# Point defects in crystals that contain molybdenum: substitution energy, change in volume per atom and density of states near the Fermi level

The 11 point defects in crystals that contain molybdenum in the table are listed with their substitution energy, change in volume per atom and density of states near the Fermi level. These were obtained from calculations with rev-vdW-DF2 in VASP.

\begin{tabular}{lrrrrr}
\hline
crystal & crystal structure & defect & substitution energy (eV) & change in volume (\%) & DOS within 0.4 eV of the Fermi level (states/eV per atom) \\
\hline
PtMoTeSe3 & P3m1 & As-doped, cell of 24 atoms & 0.3 & -3.3 & 0.50 \\
MoSnSe4 & P-6m2 & As-doped, cell of 24 atoms & 1.0 & -1.9 & 0.35 \\
MoPI & P6\_3mc & S-doped, cell of 24 atoms & -1.6 & -1.6 & 0.26 \\
TaMoSe4 & P-6m2 & S-doped, cell of 24 atoms & -0.4 & -0.8 & 0.37 \\
TiMo3Te5Se3 & P3m1 & Br-doped, cell of 36 atoms & 0.5 & 0.2 & 0.36 \\
TiMoTe2S2 & P3m1 & Sc-doped, cell of 24 atoms & -0.5 & 1.2 & 0.39 \\
TaMoS4 & P-6m2 & I-doped, cell of 24 atoms & 1.2 & 1.6 & 0.40 \\
TiMoTe4 & P-6m2 & In-doped, cell of 24 atoms & 2.5 & 3.6 & 0.70 \\
NbMoSe4 & P-6m2 & In-doped, cell of 24 atoms & 3.9 & 3.7 & 0.71 \\
NbWMo2S8 & Pmm2 & Bi-doped, cell of 24 atoms & 2.3 & 4.1 & 0.25 \\
TaMoSe2S2 & P-6m2 & Bi-doped, cell of 24 atoms & 4.6 & 4.4 & 0.29 \\
\hline
\end{tabular}

A higher substitution energy generally goes with a larger change in volume per atom. As-doped MoSnSe4 and Sc-doped TiMoTe2S2 run against this tendency. As-doped MoSnSe4 has the higher substitution energy, 1.0 eV against -0.5 eV, but its change in volume per atom, -1.9 %, is smaller than the 1.2 % of Sc-doped TiMoTe2S2. Highest value of substitution energy: Bi-doped TaMoSe2S2, 4.6 eV. Lowest value: S-doped MoPI, -1.6 eV.

The energies listed are those of neutral defects, where atoms are exchanged with the pure elements.